## Density and formation energy of crystals of space group R-3m

The table below gives the density and formation energy for 10 crystals of space group R-3m. All numbers come from SevenNet-0 calculations run in SevenNet 0.13.0.

| crystal | density (g/cm³) | formation energy (eV/atom) |
|---|---|---|
| NaIF2 | 3.46 | -1.701 |
| Hg2SeS | 9.13 | 0.005 |
| Au2O3F | 8.25 | -0.164 |
| ScAgF4 | 4.62 | -2.885 |
| Cs2IF | 4.06 | -2.097 |
| Zr2Ti2VN5 | 6.24 | -1.512 |
| La2Zn17 | 7.15 | -0.272 |
| TiNbC2 | 6.32 | -0.751 |
| Zr3Nb2N5 | 7.45 | -1.407 |
| Ca2Hg3Ge | 8.23 | -0.361 |

Most crystals with a higher density also show a higher formation energy. This does not have to hold for every pair. Comparing ScAgF4 and NaIF2 shows an exception. The density is higher for ScAgF4 (4.62 g/cm³) than for NaIF2 (3.46 g/cm³). The formation energy, however, is lower for ScAgF4 (-2.885 eV/atom) than for NaIF2 (-1.701 eV/atom). The density ranges from 3.46 g/cm³ for NaIF2 to 9.13 g/cm³ for Hg2SeS. I split the table into two groups. The 4 crystals that contain fluorine have a mean density of 5.10 g/cm³. For the rest, the mean is 7.42 g/cm³.